# Calculated density and basal-plane Drude plasma energy of crystals of two elements

18 crystals of two elements are listed below with their density and basal-plane Drude plasma energy. All values were calculated with PBEsol in the unnamed plane-wave code.

| crystal | density (g/cm³) | basal-plane Drude plasma energy (eV) |
|---|---|---|
| Ga3Ag2 (P-3m1) | 7.71 | 7.7 |
| CuAu2 (I4/mcm) | 16.44 | 7.6 |
| AlRu (NiAs type) | 7.75 | 5.1 |
| In3Pt2 (P-3m1) | 12.31 | 5.7 |
| CsAu2 (P6/mmm) | 9.14 | 4.7 |
| Al4Ag (I4/mmm) | 4.43 | 9.8 |
| Al2Ru (P4/mmm) | 5.19 | 6.9 |
| Sc3N2 (R-3m) | 3.88 | 3.6 |
| Ag3Pd2 (P-3m1) | 10.01 | 4.3 |
| ZrS (P4/nmm) | 5.92 | 7.4 |
| Hf3C2 (R-3m) | 12.76 | 3.7 |
| LuAu2 (I4/mmm) | 16.33 | 5.2 |
| Zr2Ag (I4/mmm) | 7.81 | 4.0 |
| InAg2 (R-3m) | 9.77 | 8.8 |
| BaSi4 (I4/mmm) | 3.98 | 7.5 |
| AlNi (R-3m) | 5.84 | 5.4 |
| Al3Ru2 (I4/mmm) | 6.98 | 4.8 |
| LaCu5 (P6/mmm) | 8.34 | 4.0 |

The density and the basal-plane Drude plasma energy show no consistent connection here. The highest basal-plane Drude plasma energy belongs to Al4Ag, at 9.8 eV. The lowest basal-plane Drude plasma energy belongs to Sc3N2, at 3.6 eV. Ga3Ag2 and Zr2Ag have nearly the same density (7.71 g/cm³ and 7.81 g/cm³) but clearly different basal-plane Drude plasma energy (7.7 eV and 4.0 eV).